Calculations with PBE, run in VASP 6.6.1, provide the maximum gap near the Fermi level and defect formation energy of the 11 point defects in crystals that contain sulfur listed below.

| crystal | crystal structure | defect | max. gap near the Fermi level (eV) | defect formation energy (eV) |
|---|---|---|---|---|
| ZnCdSeS | P3m1 | Se vacancy (next to 4 Zn), cell of 35 atoms | 0.899 | 3.324 |
| NiH2SO5 | C2/c | Ni interstitial, cell of 37 atoms | 0.955 | 3.159 |
| Ga2SeS | – | Ga-on-Se antisite, sheet, cell of 36 atoms | 0.787 | 3.130 |
| Zn3Cd2S5 | R3m | S-on-Cd antisite (site 1 of 2), cell of 30 atoms | 1.007 | 3.051 |
| WSeS | – | S vacancy, sheet, cell of 35 atoms | 1.228 | 3.037 |
| PtSn2Se3S3 | – | S-on-Sn antisite (next to 3 S and 3 Se), sheet, cell of 27 atoms | 1.034 | 2.465 |
| Cd2SeS | R3m | Se vacancy, cell of 27 atoms | 1.315 | 2.410 |
| In2CuAgS4 | I-4 | Ag vacancy, cell of 31 atoms | 0.331 | 0.748 |
| BaS | rock salt | Li interstitial, cell of 33 atoms | 2.190 | 0.519 |
| WMoS4 | – | W-on-Mo antisite, sheet, cell of 36 atoms | 1.699 | 0.208 |
| Zn5Se2S3 | R3m | S-on-Se antisite (site 1 of 2), cell of 30 atoms | 1.380 | -0.240 |

As a rule, those crystals whose maximum gap near the Fermi level is larger have a defect formation energy that is lower. Not every crystal fits. The S-on-Cd antisite in Zn3Cd2S5 has a larger maximum gap near the Fermi level than the Ag vacancy in In2CuAgS4 (1.007 eV against 0.331 eV), but a higher defect formation energy (3.051 eV against 0.748 eV).

The Li interstitial in BaS and the S-on-Se antisite in Zn5Se2S3 also run against the tendency: the maximum gap near the Fermi level is larger for the Li interstitial in BaS, at 2.190 eV compared with 1.380 eV, while the defect formation energy of the Li interstitial in BaS, 0.519 eV, is higher than that of the S-on-Se antisite in Zn5Se2S3, -0.240 eV. The extremes of the maximum gap near the Fermi level in this set are the Li interstitial in BaS, at 2.190 eV, and the Ag vacancy in In2CuAgS4, at 0.331 eV, the former being the largest and the latter the smallest.